Results for point defects in crystals that contain cadmium: distance to the site's neighbours and change in volume per atom

Below you will find distance to the site's neighbours and change in volume per atom of 11 point defects in crystals that contain cadmium. The numbers come from PET-MAD-S 1.6 calculations run in UPET 0.3.1.

```
crystal      crystal structure                      defect  mean distance to neighbours (Å)  change in volume (%)
Cd3SeS2                   P3m1  Br-doped, cell of 36 atoms                             2.90                  0.91
CdSn2Te2Se                P3m1  As-doped, cell of 24 atoms                             2.90                 -1.84
Zn5Cd5Te8S2                 Cm  Mg-doped, cell of 40 atoms                             2.77                  0.81
CdPb3S4                   R-3m  In-doped, cell of 32 atoms                             2.73                  0.15
CdTe                  wurtzite  As-doped, cell of 36 atoms                             2.58                 -1.24
Zn2Cd2SeS3                  Pm                      25% In                             2.54                  1.11
ZnCd2Te3                  Imm2                    16.7% As                             2.51                 -4.23
Cd3Hg2SeS4                 R3m                    12.5% In                             2.51                  0.02
ZnCd3SeS3                 Pmm2  As-doped, cell of 32 atoms                             2.50                  0.99
ZnCd3S4                  P-43m  Cu-doped, cell of 32 atoms                             2.32                 -2.04
AlInCdO4                  Imma  Sb-doped, cell of 28 atoms                             2.14                  0.22
```

There is no obvious pattern connecting change in volume per atom with distance to the site's neighbours in the table.